Films with (010) faces that contain phosphorus and their mean nearest-neighbour distance, minimum direct gap and ionisation energy

Below are 9 films with (010) faces that contain phosphorus. We calculated their mean nearest-neighbour distance, minimum direct gap and ionisation energy with r2SCAN, using the unnamed plane-wave code.

| crystal | crystal structure | film | mean nearest-neighbour distance (Å) | minimum direct gap (eV) | ionisation energy (eV) |
|---|---|---|---|---|---|
| AlGaInP3(010) | Imm2 | 5.9 Å | 2.388 | 1.0 | 5.55 |
| In5Sb2AsP2(010) | Cm | 4.4 Å | 2.572 | 1.8 | 5.28 |
| Al6As5P(010) | Cm | 6.0 Å | 2.408 | 0.7 | 5.70 |
| Ga3Sb2P(010) | Imm2 | 12.5 Å | 2.458 | 0.7 | 4.73 |
| MgGeP2(010) | Pna2_1 | 8.2 Å | 2.328 | 1.8 | 5.71 |
| OsP2(010) | Pnnm | 8.8 Å | 2.248 | 0.8 | 5.40 |
| Ba3P4(010) | Fdd2 | 13.8 Å | 2.649 | 0.7 | 2.85 |
| AlInP2(010) | Pmc2_1 | 13.8 Å | 2.415 | 2.1 | 5.54 |
| La5As4P(010) | Immm | 9.1 Å | 3.028 | 0.1 | 3.79 |

Ba3P4(010) has the lowest ionisation energy of all entries. MgGeP2(010) has the highest ionisation energy. As a rule, a higher ionisation energy comes with a smaller mean nearest-neighbour distance. There may be exceptions. Take Al6As5P(010) and OsP2(010). The ionisation energy of Al6As5P(010) is higher (5.70 eV vs. 5.40 eV), but its mean nearest-neighbour distance is larger (2.408 Å vs. 2.248 Å). This goes against the trend. Group the crystals by whether they contain aluminium. The 3 that do have a mean ionisation energy of 5.60 eV. Those that do not have a mean of 4.63 eV.